## Crystals that contain bismuth: formation energy and mean nearest-neighbour distance

The following table contains the formation energy and mean nearest-neighbour distance of 9 crystals that contain bismuth. None of the values are measured. They were obtained from calculations with LAK in VASP. The mean atomic mass is not a result of the calculations. It follows directly from the chemical formula.

\begin{tabular}{lrrr}
\hline
crystal & formation energy (eV/atom) & mean nearest-neighbour distance (Å) & mean atomic mass (u) \\
\hline
La2AlBiO6 (P4/mmm) & -2.6157 & 2.14 & 61.0 \\
AlBiO3 (R3c) & -2.3131 & 1.96 & 56.8 \\
Ca2BiSbO6 (C2/m) & -2.3085 & 2.10 & 50.7 \\
ScPb2BiO6 (Amm2) & -1.8611 & 2.14 & 76.4 \\
SrBiAsO6 (P312) & -1.7256 & 1.97 & 51.9 \\
AlPb2BiO6 (P4/mmm) & -1.6204 & 2.12 & 74.6 \\
SnPbBi2Cl2O4 (Amm2) & -1.5427 & 2.48 & 87.9 \\
SrBi2O6 (P-31m) & -1.5086 & 2.18 & 66.8 \\
NbBi (I4\_1md) & 0.3962 & 2.93 & 150.9 \\
\hline
\end{tabular}

Among the crystals in the table, NbBi has the largest mean nearest-neighbour distance, at 2.93 Å, and AlBiO3 the smallest, at 1.96 Å. As a rule, though not without exceptions, the crystals whose mean atomic mass is higher are also those whose mean nearest-neighbour distance is larger. Not every pair follows this rule. With 56.8 u against 50.7 u, AlBiO3 has a higher mean atomic mass than Ca2BiSbO6, but its mean nearest-neighbour distance is smaller: 1.96 Å compared with 2.10 Å.